Young's modulus, volume per atom and bulk modulus in a set of crystals of space group C2

Below you'll find Young's modulus, volume per atom and bulk modulus of 13 crystals of space group C2, as calculated with PET-OMat-S+D3(BJ) in UPET. Keep in mind that the mean atomic mass is simply worked out from the formula.

```
crystal,Young's modulus (GPa),volume per atom (Å³),bulk modulus (GPa),mean atomic mass (u)
Sc3GaIn2N6,280.80,11.5,191.3,43.2
ScInN2,277.23,12.0,183.7,46.9
Al3GaBi2Sb2,67.51,30.6,47.0,101.5
AlGa3Cd2Se8,51.87,25.5,37.9,78.1
Mg6TeS5,45.09,23.7,54.7,36.1
ZnCdAs2S6,44.42,21.7,31.5,52.0
MgZn2Cd3Hg2Te8,38.47,32.8,40.8,119.6
TeSe11,37.12,25.7,25.8,83.0
AlGa3Ag4Te4Se4,35.87,27.3,49.5,93.4
SeS2,29.91,23.7,18.0,47.7
Se2S,28.44,24.4,21.1,63.3
AlGaCl6,28.24,22.8,20.2,38.7
ZrHfSn2Se8,23.83,29.8,19.5,94.9
```

Crystals with a higher Young's modulus mostly have a higher bulk modulus as well, though not in every case. An exception shows up with AlGa3Cd2Se8, whose Young's modulus of 51.87 GPa is higher than that of AlGa3Ag4Te4Se4 (35.87 GPa). Its bulk modulus, 37.9 GPa, is nonetheless lower than the 49.5 GPa of AlGa3Ag4Te4Se4. One more exception concerns Al3GaBi2Sb2 and Mg6TeS5. The Young's modulus is 67.51 GPa for Al3GaBi2Sb2 and 45.09 GPa for Mg6TeS5, so the Young's modulus of Al3GaBi2Sb2 is higher. Even so, Al3GaBi2Sb2 ends up with a bulk modulus of 47.0 GPa, which is lower than the 54.7 GPa of Mg6TeS5. The 6 crystals that contain selenium have a mean bulk modulus of 28.6 GPa, the others one of 81.3 GPa. The highest bulk modulus in the table belongs to Sc3GaIn2N6 at 191.3 GPa, and the lowest to SeS2 at 18.0 GPa.